Table of maximum atomic spin moment and formation energy for crystals of space group C2

This table holds maximum atomic spin moment and formation energy for 6 crystals of space group C2. The values come from PBE+U calculations run in VASP. The mean atomic mass is not a result of the calculations. It follows directly from the formula.

\begin{tabular}{lrrr}
\hline
crystal & max. spin moment of an atom (μB) & mean atomic mass (u) & formation energy (eV/atom) \\
\hline
CsFeGe3O8 & 4.2 & 41.13 & -2.07 \\
LiFeAs2O7 & 4.3 & 29.51 & -1.83 \\
SrVZnF7 & 1.9 & 33.69 & -3.32 \\
FeCoTe3O8 & 3.7 & 48.12 & -1.53 \\
Zr2CrAg2F14 & 2.9 & 37.69 & -3.17 \\
SrCrAgF7 & 2.9 & 38.05 & -2.88 \\
\hline
\end{tabular}

The maximum atomic spin moment ranges from 1.9 μB for SrVZnF7 up to 4.3 μB for LiFeAs2O7. In most pairs, the crystal with the larger maximum atomic spin moment also has the higher formation energy. Compare CsFeGe3O8 with FeCoTe3O8. With 4.2 μB, CsFeGe3O8 has a larger maximum atomic spin moment than FeCoTe3O8 (3.7 μB), and still its formation energy of -2.07 eV/atom is lower than that of FeCoTe3O8, which is -1.53 eV/atom. Of the crystals in the table, 3 contain iron. Their mean maximum atomic spin moment is 4.1 μB, and that of the others is 2.6 μB.